This table collects calculated shear modulus, volume per atom and band gap for 12 crystals of three elements, obtained with PBE+D3 in SIESTA 5.4.2.

| crystal | structure | shear modulus (GPa) | volume per atom (Å³) | band gap (eV) |
|---|---|---|---|---|
| NaLi3I4 | Pm-3m | 15.1 | 28.248 | 4.231 |
| GaInS2 | R3m | 18.5 | 24.365 | 0.883 |
| Ga2CdS4 | I-4 | 22.0 | 22.710 | 2.262 |
| Ga4As3P | P-43m | 44.7 | 22.880 | 0.644 |
| SiCO4 | C222_1 | 60.8 | 9.886 | 6.500 |
| KLi3Br4 | Pm-3m | 13.7 | 25.261 | 4.303 |
| MgHgS2 | P-4m2 | 14.4 | 24.288 | 1.346 |
| LiBiO3 | R-3c | 53.9 | 12.582 | 0.325 |
| MgSnN2 | R3m | 48.7 | 14.666 | 0.000 |
| Mg2PCl | R3m | 11.4 | 25.304 | 0.284 |
| GaInP2 | P-4m2 | 38.5 | 23.515 | 0.899 |
| Ca2AsCl | P3m1 | 7.9 | 29.764 | 1.961 |

As a tendency, volume per atom and shear modulus move in opposite directions across these crystals. Against this tendency, NaLi3I4 combines a larger volume per atom than KLi3Br4 (28.248 Å³ against 25.261 Å³) with a shear modulus that is higher (15.1 GPa against 13.7 GPa). In volume per atom, Ga2CdS4 and Ga4As3P are close, at 22.710 Å³ and 22.880 Å³, yet in shear modulus they are well apart, at 22.0 GPa and 44.7 GPa. The highest shear modulus in the table belongs to SiCO4 (60.8 GPa), the lowest to Ca2AsCl (7.9 GPa).